# Point defects in crystals that contain lithium: maximum atomic spin moment and maximum gap near the Fermi level

Each row gives one of 12 point defects in crystals that contain lithium. The columns hold the maximum atomic spin moment and maximum gap near the Fermi level, as calculated with LDA in GPAW 26.7.0. All calculations start from structures that had been relaxed with PBEsol.

| crystal | crystal structure | defect | max. spin moment of an atom (μB) | max. gap near the Fermi level (eV) |
|---|---|---|---|---|
| LiAlO2 | P4_12_12 | Co-doped, cell of 32 atoms | 2.79 | 1.64 |
| Li2S | antifluorite | H interstitial, cell of 49 atoms | 0.17 | 1.57 |
| LiH2N | I-4 | Li vacancy (4-fold site), cell of 31 atoms | 0.07 | 3.00 |
| LiCl | rock salt | Pb-doped, cell of 32 atoms | 0.19 | 4.10 |
| RbLiS | P4/nmm | Sb-doped, cell of 24 atoms | 0.25 | 1.69 |
| LiF | I4/mmm | 6.25% O, −1.6% biaxial strain in the (001) plane | 0.48 | 7.33 |
| Li2TaSbO6 | R3 | Sb vacancy, cell of 39 atoms | 0.58 | 1.88 |
| LiBO2 | I-42d | 12.5% Zn | 0.12 | 6.16 |
| LiTaGeO5 | C2/c | Ta vacancy, cell of 31 atoms | 0.54 | 2.61 |
| LiAgCl2 | R3m | Te-doped, cell of 28 atoms | 0.28 | 1.78 |
| Li7NbO6 | R3 | Pb-doped, cell of 28 atoms | 0.52 | 2.43 |
| Li8CeO6 | R-3 | Li vacancy (3-fold site), cell of 29 atoms | 0.07 | 2.38 |

The maximum atomic spin moment and the maximum gap near the Fermi level show no clear relation in this table. LiF with 6.25% O has the largest maximum gap near the Fermi level in the table, at 7.33 eV. The H interstitial in Li2S has the smallest, at 1.57 eV.